# Crystals of space group P6/mmm: density and volume per atom

Listed here are 16 crystals of space group P6/mmm together with their density and volume per atom. The calculations used PBE+D3(BJ) as implemented in VASP. Only the mean atomic mass is not calculated. It is fixed by the formula.

```
crystal  density (g/cm³)  volume per atom (Å³)  mean atomic mass (u)
Hf                  13.8                 21.54                178.49
BaSn5                6.9                 29.46                121.81
TaN                 14.1                 11.44                 97.48
Mo                   9.8                 16.31                 95.95
Zr                   6.8                 22.20                 91.22
CoSn                 8.9                 16.59                 88.82
HfBe2                8.6                 12.64                 65.50
YSi2                 4.4                 18.42                 48.36
Ti                   4.9                 16.20                 47.87
RbCl4                2.5                 30.39                 45.45
NaP6                 2.3                 21.30                 29.83
P2CO3                3.1                 10.82                 20.33
TiC8                 3.0                  8.75                 15.99
TiC12                2.8                  8.78                 14.77
B                    2.4                  7.43                 10.81
HC2                  1.4                  9.61                  8.34
```

As a rule, the entries with a higher mean atomic mass are also those with a larger volume per atom. Compare TaN with RbCl4. TaN has the higher mean atomic mass, 97.48 u against 45.45 u, and still its volume per atom of 11.44 Å³ is smaller than the 30.39 Å³ of RbCl4. The mean volume per atom is 9.49 Å³ among the 4 crystals that contain carbon and 18.66 Å³ among the others.